**Table of maximum zone-centre phonon frequency without LO shift, elastic constant C12 and elastic constant C13 for crystals that contain aluminium**

We calculated the maximum zone-centre phonon frequency without LO shift, elastic constant C12 and elastic constant C13 of 14 crystals that contain aluminium with PBEsol, using the unnamed plane-wave code, and the results are given below.

| crystal | structure | max. phonon at Γ, no LO shift (cm⁻¹) | C12 (GPa) | C13 (GPa) |
|---|---|---|---|---|
| AlIn5Sb3As3 | P3m1 | 333.07 | 34.2 | 28.8 |
| Al2GaInSb4 | P-4m2 | 322.77 | 21.8 | 38.0 |
| Al2GeSe | I-42d | 385.62 | 48.8 | 45.3 |
| TaAl3 | I4/mmm | 360.34 | 102.6 | 58.9 |
| AlAg2BS4 | I-4 | 614.66 | 76.6 | 75.5 |
| Ta2Al3Cu | R-3m | 551.32 | 78.0 | 89.8 |
| ScAlN2 | R-3m | 681.33 | 127.6 | 91.1 |
| Ti3Ta3Al2C4 | P-3m1 | 674.29 | 105.5 | 119.6 |
| Al5Ni2PtRu2 | P4/mmm | 383.14 | 168.5 | 141.2 |
| TaAlCu2 | P4/mmm | 295.47 | 146.0 | 143.3 |
| V2AlFe3 | P4/mmm | 389.05 | 162.8 | 152.7 |
| AlMoN2 | P3m1 | 732.32 | 149.0 | 168.1 |
| TaAlCoPt | P4mm | 354.22 | 147.9 | 172.4 |
| Al2CuRu3 | P4/mmm | 332.40 | 181.1 | 187.0 |

Where the elastic constant C13 was higher, the elastic constant C12 was usually higher too. A counterexample was TaAlCoPt compared with Al5Ni2PtRu2. Its elastic constant C13 of 172.4 GPa exceeded the 141.2 GPa of Al5Ni2PtRu2, but its elastic constant C12 of 147.9 GPa was lower than the 168.5 GPa of Al5Ni2PtRu2. The elastic constant C13 ranged from 28.8 GPa for AlIn5Sb3As3 to 187.0 GPa for Al2CuRu3.

Some of these crystals exist only on paper, and the calculations did not show whether all of them can be made.